We calculated the effective hole mass, minimum direct gap and effective electron mass of 13 crystals that contain tellurium. The method was GLLB-SC, and the program was GPAW. The atomic positions and cell shapes were taken from a prior PBE+D3(BJ) relaxation. The mean atomic mass is derived from the formula of each crystal. It is not an output of the calculations.

```
crystal	structure	hole mass (mₑ)	minimum direct gap (eV)	mean atomic mass (u)	electron mass (mₑ)
Bi3SbTe4Se2	Pm	0.096	0.40	141.70	0.109
Bi3SbTe4Se2	Cm	0.101	0.67	141.70	0.127
W2Mo2Te3Se5	P3m1	1.204	1.11	111.44	0.663
Sb2Te2ICl	P3m1	0.673	1.14	110.18	0.211
W4Te3Se5	P3m1	1.135	1.17	126.08	0.497
Bi2Te2S	R3m	0.174	1.20	141.04	0.164
Mo2TeSe3	P3m1	1.175	1.35	92.74	0.522
MoTeSe	P-3m1	1.109	1.44	100.84	0.555
MoTeSe	P6_3mc	1.082	1.56	100.84	0.491
W2Mo2TeSe7	P3m1	1.459	1.58	103.33	0.534
ScBiTeSe2	R3m	0.716	2.34	107.90	0.912
Sc2Te2ICl	P3m1	0.646	2.46	84.58	0.730
TeF4	P2_12_12_1	0.796	6.09	40.72	1.490
```

In this table, minimum direct gap and effective electron mass mostly rise together. A few crystals may depart from this. MoTeSe (P6_3mc) and W2Mo2Te3Se5 run against this trend. MoTeSe (P6_3mc) has the larger minimum direct gap (1.56 eV against 1.11 eV). Yet its effective electron mass is smaller, at 0.491 mₑ against 0.663 mₑ. Averaged over the 3 crystals that contain antimony, the effective electron mass is 0.149 mₑ. Averaged over the rest, it is 0.656 mₑ. Of all crystals listed, TeF4 has the largest effective electron mass (1.490 mₑ). Bi3SbTe4Se2 (Pm) has the smallest effective electron mass (0.109 mₑ).

Some of these crystals exist only on paper. Calculations of this kind do not show whether all of them can be made.